# Effective electron mass and minimum direct gap of crystals that contain oxygen from calculation

The table lists 15 crystals that contain oxygen with their effective electron mass and minimum direct gap, calculated with GLLB-SC in GPAW. Before these calculations, the crystal structures had been relaxed with r2SCAN. The formula alone fixes the mean atomic mass, so this column is not a calculated result.

| crystal | structure | mean atomic mass (u) | electron mass (mₑ) | minimum direct gap (eV) |
|---|---|---|---|---|
| SiO2 | C222_1 | 20 | 0.593 | 10.089 |
| SiO2 | Fd-3m | 20 | 0.627 | 10.159 |
| Na2Si2O5 | Ccc2 | 20 | 0.574 | 8.834 |
| Ca2OF2 | Cmmm | 27 | 0.658 | 7.019 |
| InBO3 | R-3c | 35 | 0.463 | 5.719 |
| SrTiO3 | cubic perovskite | 37 | 0.744 | 4.222 |
| Ga2O3 | R-3c | 37 | 0.273 | 5.106 |
| SrO2 | I4/mmm | 40 | 1.188 | 5.814 |
| ZrO2 | P4_2/nmc | 41 | 1.042 | 7.303 |
| TaVO5 | P2_1/m | 45 | 3.385 | 3.211 |
| Ba3ZrTi2O9 | Pmm2 | 50 | 1.086 | 4.532 |
| BaZr2PbO6 | P4/mmm | 62 | 0.794 | 6.124 |
| RbAgO | I4/mmm | 70 | 0.642 | 3.625 |
| SnPbO3 | cubic perovskite | 75 | 0.302 | 4.636 |
| HfPbO3 | Amm2 | 87 | 0.380 | 4.993 |

The minimum direct gap ranges from 3.211 eV for TaVO5 to 10.159 eV for SiO2 (Fd-3m). Comparing any two crystals, the one with the larger minimum direct gap usually has the lower mean atomic mass. BaZr2PbO6 and SrTiO3 go against this tendency: BaZr2PbO6 has the larger minimum direct gap (6.124 eV against 4.222 eV), yet its mean atomic mass, 62 u, is higher than that of SrTiO3, 37 u. A mean minimum direct gap of 9.694 eV holds for the 3 crystals that contain silicon, against 5.192 eV for the rest.